The table below lists the minimum direct gaps of 12 crystals that contain aluminium, calculated with AM05 in ABINIT 10.8.3. The calculations were performed on structures that had been relaxed with PBEsol beforehand. The mean atomic mass given in the table is not a calculated quantity. It follows directly from the chemical formula.

```
crystal            minimum direct gap (eV)  mean atomic mass (u)
Al2GaAs3 (P3m1)                      1.097                 58.08
AlGaInP3 (P3m1)                      1.122                 50.74
AlGa3Sb2P2 (Pmm2)                    0.280                 67.70
Ga3AlN4 (P-43m)                      2.367                 36.52
Al3InN4 (I4/mmm)                     3.228                 31.47
YAlO3 (R-3c)                         5.125                 32.78
Ga3AlN4 (Pm)                         2.436                 36.52
AlB2As3 (Imm2)                       0.683                 45.56
Al2GaSb3 (P3m1)                      0.510                 81.49
YAlO3 (Imma)                         4.395                 32.78
Al2GaP3 (P3m1)                       2.078                 36.10
Sc4AlInN6 (Cm)                       1.344                 33.81
```

The data suggest an inverse tendency: where the minimum direct gap is larger, the mean atomic mass is usually lower. An exception is Ga3AlN4 (Pm). Its minimum direct gap (2.436 eV) is larger than that of Sc4AlInN6 (1.344 eV), yet its mean atomic mass, 36.52 u, is higher than the 33.81 u of Sc4AlInN6. YAlO3 (R-3c) shows the largest minimum direct gap in the set, 5.125 eV, while the smallest minimum direct gap, 0.280 eV, is found for AlGa3Sb2P2.